Here 11 point defects in crystals that contain oxygen are compared by their gap between filled and empty levels and maximum atomic spin moment, each value calculated with PBE0 as implemented in VASP. All geometries come from an earlier relaxation with PBEsol.

| crystal | crystal structure | defect | gap between filled and empty levels (eV) | max. spin moment of an atom (μB) |
|---|---|---|---|---|
| HfSiO4 | F-43m | Al-doped, cell of 24 atoms | 0.00 | 0.159 |
| MgZnO2 | R-3m | Zn vacancy, +2.4% biaxial strain in the (0001) plane, cell of 27 atoms | 0.00 | 0.184 |
| CeO2 | fluorite | P-doped, cell of 24 atoms | 0.00 | 0.294 |
| CaIn2O4 | spinel | Ag-doped, cell of 28 atoms | 0.00 | 0.331 |
| RbCuO | I4/mmm | 25% N | 2.63 | 0.456 |
| HfTiO4 | Pmc2_1 | Sc-doped, cell of 24 atoms | 1.29 | 0.457 |
| ZnIn4CdO8 | F-43m | N-doped, cell of 28 atoms | 0.00 | 0.527 |
| MgTiB2O6 | R-3 | B vacancy, cell of 39 atoms | 2.03 | 0.657 |
| TiSiO4 | F-43m | Ti vacancy, cell of 23 atoms | 3.88 | 0.730 |
| ZrHf3O8 | Pmm2 | Ta-doped, cell of 24 atoms | 1.99 | 0.742 |
| Na2Mn3O7 | P-1 | H-doped, cell of 24 atoms | 2.50 | 3.588 |

At the top of the range stands H-doped Na2Mn3O7, with a maximum atomic spin moment of 3.588 μB. At the bottom stands Al-doped HfSiO4, with 0.159 μB. Gap between filled and empty levels and maximum atomic spin moment tend to move together here, a larger gap between filled and empty levels mostly coming with a larger maximum atomic spin moment. RbCuO with 25% N runs against this trend. Its gap between filled and empty levels is larger than that of Ta-doped ZrHf3O8 (2.63 eV against 1.99 eV), yet its maximum atomic spin moment is smaller (0.456 μB against 0.742 μB).